The table lists the minimum direct gap and mean nearest-neighbour distance of 7 crystals that contain tellurium, calculated with WC in GPAW.

| crystal | structure | minimum direct gap (eV) | mean nearest-neighbour distance (Å) |
|---|---|---|---|
| KNaTe | Pnma | 2.01 | 3.2470 |
| Sc2GeTe2Se2 | I-4m2 | 0.36 | 2.7529 |
| Sr3TeO2 | P-3m1 | 0.34 | 2.7434 |
| ZnTe | zinc blende | 1.24 | 2.6231 |
| BeTe | wurtzite | 2.75 | 2.4281 |
| Ga2TeS2 | I4_1md | 2.08 | 2.3603 |
| TeO2 | P4_12_12 | 2.99 | 1.9019 |

TeO2 shows the largest minimum direct gap, 2.99 eV, while Sr3TeO2 shows the smallest minimum direct gap, 0.34 eV. Crystals with a larger minimum direct gap tend to have a smaller mean nearest-neighbour distance. KNaTe and Sr3TeO2 run against this tendency: KNaTe has the larger minimum direct gap (2.01 eV against 0.34 eV), yet its mean nearest-neighbour distance is larger (3.2470 Å against 2.7434 Å).